Below, the outward shift of the neighbours and maximum shift of a host atom are listed for 13 point defects in crystals that contain aluminium. These values were obtained from calculations with SevenNet-0 in SevenNet 0.13.0.

```json
[
  {"crystal": "TaAlO4", "crystal structure": "Pbcn", "defect": "O vacancy (next to 2 Al and 1 Ta), cell of 47 atoms", "mean outward shift of neighbours (Å)": 0.239, "max. shift of a host atom (Å)": 0.28},
  {"crystal": "Hf2VAlO8", "crystal structure": "I-4", "defect": "Hf vacancy (site 1 of 2), cell of 23 atoms", "mean outward shift of neighbours (Å)": 0.213, "max. shift of a host atom (Å)": 0.53},
  {"crystal": "LaAlO3", "crystal structure": "R-3c", "defect": "La vacancy, cell of 39 atoms", "mean outward shift of neighbours (Å)": 0.104, "max. shift of a host atom (Å)": 0.21},
  {"crystal": "AlTlSeS", "crystal structure": "R3m", "defect": "Se-on-S antisite, cell of 28 atoms", "mean outward shift of neighbours (Å)": 0.076, "max. shift of a host atom (Å)": 0.08},
  {"crystal": "Zr2Al3In3", "crystal structure": "P-4m2", "defect": "In-on-Al antisite (next to 4 Al, 4 In and 4 Zr), cell of 32 atoms", "mean outward shift of neighbours (Å)": 0.066, "max. shift of a host atom (Å)": 0.10},
  {"crystal": "Al2WMo5", "crystal structure": "P-4m2", "defect": "W vacancy, cell of 31 atoms", "mean outward shift of neighbours (Å)": 0.009, "max. shift of a host atom (Å)": 0.08},
  {"crystal": "TiAl4", "crystal structure": "Immm", "defect": "Al-on-Ti antisite, cell of 35 atoms", "mean outward shift of neighbours (Å)": -0.010, "max. shift of a host atom (Å)": 0.20},
  {"crystal": "AlCu3", "crystal structure": "Pmmn", "defect": "Al vacancy, cell of 31 atoms", "mean outward shift of neighbours (Å)": -0.037, "max. shift of a host atom (Å)": 0.06},
  {"crystal": "AlCu", "crystal structure": "C2/m", "defect": "Cu-on-Al antisite (next to 5 Al and 6 Cu), cell of 30 atoms", "mean outward shift of neighbours (Å)": -0.041, "max. shift of a host atom (Å)": 0.14},
  {"crystal": "AlGa3O6", "crystal structure": "R3", "defect": "Al-on-Ga antisite (site 3 of 3), cell of 40 atoms", "mean outward shift of neighbours (Å)": -0.057, "max. shift of a host atom (Å)": 0.07},
  {"crystal": "Zr6Al2Fe", "crystal structure": "P-62m", "defect": "Al vacancy, cell of 26 atoms", "mean outward shift of neighbours (Å)": -0.058, "max. shift of a host atom (Å)": 0.40},
  {"crystal": "Al3CuAg", "crystal structure": "P3m1", "defect": "Cu-on-Ag antisite, cell of 30 atoms", "mean outward shift of neighbours (Å)": -0.083, "max. shift of a host atom (Å)": 0.19},
  {"crystal": "GaAlAs2", "crystal structure": "P3m1", "defect": "Al vacancy (site 3 of 3), cell of 35 atoms", "mean outward shift of neighbours (Å)": -0.249, "max. shift of a host atom (Å)": 0.30}
]
```

No clear relation between the outward shift of the neighbours and the maximum shift of a host atom can be seen in this table.